# Memo on mean nearest-neighbour distance, formation energy and band gap of crystals that contain magnesium

I ran PBE calculations in the unnamed code for 10 crystals that contain magnesium and collected their mean nearest-neighbour distance, formation energy and band gap in the table below.

| crystal | structure | mean nearest-neighbour distance (Å) | formation energy (eV/atom) | band gap (eV) |
|---|---|---|---|---|
| MgHfO3 | P4/mbm | 2.1146 | -2.7975 | 1.97 |
| BaMgSeO | Pm | 2.2914 | -2.0048 | 1.94 |
| Mg2Zn3O5 | Imm2 | 1.9905 | -1.8930 | 1.56 |
| Mg4Se3O | R3m | 2.3632 | -1.3925 | 1.42 |
| MgCd2CoO4 | P3m1 | 2.0319 | -1.2561 | 0.00 |
| Mg2ZrSnS6 | R3 | 2.5432 | -1.0966 | 0.91 |
| Mg2ZnSi3N6 | Cm | 1.7902 | -0.6867 | 1.19 |
| MgHgS2 | P4/mmm | 2.7127 | -0.6589 | 0.00 |
| MgZrTlAg | F-43m | 3.0199 | -0.0433 | 0.00 |
| Mg6Zn2GaN | P4/mmm | 2.4346 | 0.0748 | 0.00 |

In general, a larger band gap goes with a lower formation energy in this set, with some exceptions. An example against the trend: Mg2ZnSi3N6 has a larger band gap than MgCd2CoO4, 1.19 eV compared with 0.00 eV, and still a higher formation energy, -0.6867 eV/atom compared with -1.2561 eV/atom. I split the table into the 5 crystals that contain oxygen and the remainder. The mean formation energy is -1.8688 eV/atom in the first group and -0.4821 eV/atom in the second. I find the highest formation energy for Mg6Zn2GaN, 0.0748 eV/atom, and the lowest formation energy for MgHfO3, -2.7975 eV/atom.